### Calculated mean nearest-neighbour distance, density of states near the Fermi level, work function and net spin moment per atom of films with (001) faces that contain iron

The following table contains calculated values of the mean nearest-neighbour distance, density of states near the Fermi level, work function and net spin moment per atom for 19 films with (001) faces that contain iron. The calculations were carried out in Quantum ESPRESSO with PBE.

\begin{tabular}{lrrrrrr}
\hline
crystal & crystal structure & film & mean nearest-neighbour distance (Å) & DOS within 0.2 eV of the Fermi level (states/eV per atom) & work function (eV) & net moment per atom (μB) \\
\hline
Fe2Ag3(001) & – & 10 Å, Fe at the surface & 2.7805 & 1.2 & 4.104 & 1.2 \\
Fe2CuAuSb2(001) & – & 8 Å, Sb at the surface & 2.7001 & 1.1 & 4.115 & 1.0 \\
Fe2CuAuBi2(001) & – & 8 Å, Bi at the surface & 2.6975 & 1.1 & 3.817 & 0.9 \\
FeMo2(001) & Fmmm & 12.9 Å & 2.5905 & 0.9 & 4.906 & 0.8 \\
FeWMo(001) & – & 13 Å, W at the surface & 2.5858 & 0.9 & 5.196 & 0.7 \\
FeReMo(001) & – & 13 Å, Re at the surface & 2.5706 & 1.0 & 5.258 & 0.8 \\
Fe(001) & bcc & 15.6 Å & 2.4530 & 1.1 & 3.932 & 2.5 \\
FeCo2Ni2Ru(001) & – & 12 Å, Ru at the surface & 2.4501 & 1.2 & 5.194 & 1.4 \\
FeCo2Ni2Mo(001) & – & 12 Å, Mo at the surface & 2.4481 & 1.2 & 4.903 & 1.0 \\
Fe2Ni3(001) & Immm & 6.3 Å & 2.4454 & 1.1 & 4.483 & 1.6 \\
FeCo2Ni2Pd(001) & – & 12 Å, Pd at the surface & 2.4444 & 1.1 & 4.993 & 1.3 \\
FeCoNi(001) & – & 12 Å, Fe at the surface & 2.4416 & 0.9 & 4.991 & 1.7 \\
Fe3Ni2(001) & Immm & 6.7 Å & 2.4397 & 1.0 & 4.449 & 1.9 \\
Fe2Co(001) & Fmmm & 12.1 Å & 2.4349 & 0.7 & 4.815 & 2.4 \\
Ti2FeS4(001) & C2/m & 15.8 Å & 2.3758 & 0.7 & 4.542 & 0.4 \\
FeCo(001) & Imma & 4.0 Å & 2.3711 & 0.8 & 4.754 & 2.3 \\
Fe2NiO3(001) & I4/mmm & 13.0 Å & 2.0829 & 0.7 & 3.926 & 1.7 \\
Mn3FeB4(001) & – & 8 Å, Fe at the surface & 1.9315 & 0.6 & 4.800 & 0.9 \\
FeB(001) & Pnma & 8.0 Å & 1.9110 & 0.6 & 4.704 & 0.9 \\
\hline
\end{tabular}

A larger mean nearest-neighbour distance tends to go with a higher density of states near the Fermi level in this table. This does not hold for FeMo2(001) and Fe2Ni3(001). The mean nearest-neighbour distance of FeMo2(001) is larger (2.5905 Å against 2.4454 Å), but its density of states near the Fermi level is lower (0.9 states/eV per atom against 1.1 states/eV per atom). The smallest mean nearest-neighbour distance is obtained for FeB(001), with 1.9110 Å, and the largest for Fe2Ag3(001), with 2.7805 Å. The mean nearest-neighbour distance is nearly the same for Fe2Ni3(001) and Fe2Co(001), at 2.4454 Å and 2.4349 Å. Their density of states near the Fermi level, however, is 1.1 states/eV per atom and 0.7 states/eV per atom.